Maximum atomic spin moment, degree of spin polarisation near the Fermi level, density and density of states near the Fermi level of crystals that contain platinum

Here we have 13 crystals that contain platinum, and for each one the table lists the maximum atomic spin moment, degree of spin polarisation near the Fermi level, density and density of states near the Fermi level, which we calculated with vdW-DF-cx in SIESTA.

| crystal | max. spin moment of an atom (μB) | degree of spin polarisation (%) | density (g/cm³) | DOS within 0.2 eV of the Fermi level (states/eV per atom) |
|---|---|---|---|---|
| Ni3Pt (Cu3Au type) | 0.668 | 61.99 | 13.08 | 1.652 |
| NiPt (P4/mmm) | 0.713 | 49.32 | 16.24 | 1.557 |
| VPtSe4 (P2/m) | 1.379 | 65.39 | 7.42 | 0.531 |
| VPtTe2S2 (P2/m) | 1.433 | 41.86 | 7.17 | 0.476 |
| Co6NiPt (P4/mmm) | 1.682 | 68.74 | 11.30 | 1.133 |
| CoNiPdPt (Pmmm) | 1.845 | 70.30 | 13.49 | 1.433 |
| CoPt3 (Cu3Au type) | 1.886 | 41.12 | 18.78 | 1.440 |
| Fe3Pt (Cu3Au type) | 2.596 | 39.48 | 12.10 | 1.149 |
| Fe2NiPt (Pmmm) | 2.745 | 45.72 | 12.33 | 0.628 |
| Fe6NiPt (P4/mmm) | 2.759 | 59.83 | 10.16 | 0.931 |
| MnNiPdPt (Pmmm) | 3.476 | 1.98 | 12.87 | 0.943 |
| Mn2NiPt (Pmmm) | 3.726 | 38.26 | 11.34 | 0.590 |
| MnPtSb (half-Heusler) | 3.876 | 71.16 | 10.39 | 0.286 |

For density, the two ends are CoPt3 at 18.78 g/cm³ and VPtTe2S2 at 7.17 g/cm³. If you sort by density of states near the Fermi level, you'll see that the density mostly goes up along with it, so a higher density of states near the Fermi level tends to come with a higher density. If you compare Co6NiPt with Fe2NiPt, it goes against the trend. Co6NiPt has the higher density of states near the Fermi level (1.133 states/eV per atom against 0.628 states/eV per atom), and still its density (11.30 g/cm³) is lower than that of Fe2NiPt (12.33 g/cm³).